# Calculated density of states near the Fermi level and net spin moment per atom for crystals of four elements

The 18 crystals of four elements in the table come with their density of states near the Fermi level and net spin moment per atom. These are WC results from GPAW. The crystal structures were relaxed beforehand with PBEsol.

```
crystal             DOS within 0.2 eV of the Fermi level (states/eV per atom)  net moment per atom (μB)
MnFeNiPt (Pmmm)                                                          1.11                      1.34
MnFeNi3Pd3 (P2/m)                                                        0.69                      1.18
Co4PdPt2Ir (P2/m)                                                        1.12                      1.05
AlCo4Ni2Pt (R-3m)                                                        1.37                      0.84
NaLiFe2Bi2 (P4mm)                                                        0.38                      0.81
Mn3In2Re3C2 (Pmmm)                                                       0.83                      0.68
MnGa2Pt4Re (R-3m)                                                        0.80                      0.62
Cs2NaMnF6 (Fm-3m)                                                        0.49                      0.40
HfTiCrN3 (I4mm)                                                          0.35                      0.34
CoCu2SnS4 (I-42m)                                                        0.47                      0.31
Co3NiPtRu5 (P4mm)                                                        1.29                      0.26
RuSnPb2O6 (C2/m)                                                         0.45                      0.20
Mn4AlGaB4 (Cmmm)                                                         0.60                      0.11
ScRuBi2O6 (R3)                                                           0.43                      0.10
LaInNi2O6 (R3)                                                           0.38                      0.08
Al3CoPtRu (P4mm)                                                         0.33                      0.04
Ta2Nb2CrN5 (P-6m2)                                                       0.30                      0.04
Sr2CuTeO6 (Fm-3m)                                                        0.32                      0.00
```

The density of states near the Fermi level ranges from 0.30 states/eV per atom for Ta2Nb2CrN5 to 1.37 states/eV per atom for AlCo4Ni2Pt. Where the density of states near the Fermi level is higher, the net spin moment per atom is usually larger too. An example against the trend: Co3NiPtRu5 has a density of states near the Fermi level of 1.29 states/eV per atom, NaLiFe2Bi2 one of 0.38 states/eV per atom. The net spin moment per atom of Co3NiPtRu5 is 0.26 μB, which is smaller than 0.81 μB for NaLiFe2Bi2. The 6 crystals that contain platinum have a mean density of states near the Fermi level of 1.00 states/eV per atom. The others average 0.47 states/eV per atom.